# Table of ionisation energy, band gap and electron affinity for single layers

The values in this table are calculated ionisation energy, band gap and electron affinity for 8 single layers, obtained with LDA as implemented in GPAW. All calculations use crystal structures relaxed previously with r2SCAN+rVV10.

```
crystal   ionisation energy (eV)  band gap (eV)  electron affinity (eV)
Hf2TiS6                     6.36          0.640                     5.7
PbPTe3                      5.37          1.049                     4.3
WTe2                        5.00          1.069                     3.9
W2Te3S                      5.06          1.102                     4.0
MgSnP2S6                    5.84          1.848                     4.0
PbO                         5.10          2.641                     2.5
AlGa2N3                     5.64          2.689                     3.0
TlF                         6.08          3.407                     2.7
```

A larger electron affinity is, as a rule, accompanied by a smaller band gap. MgSnP2S6 departs from this pattern relative to WTe2. Its electron affinity is larger, 4.0 eV against 3.9 eV, while its band gap is larger, 1.848 eV against 1.069 eV.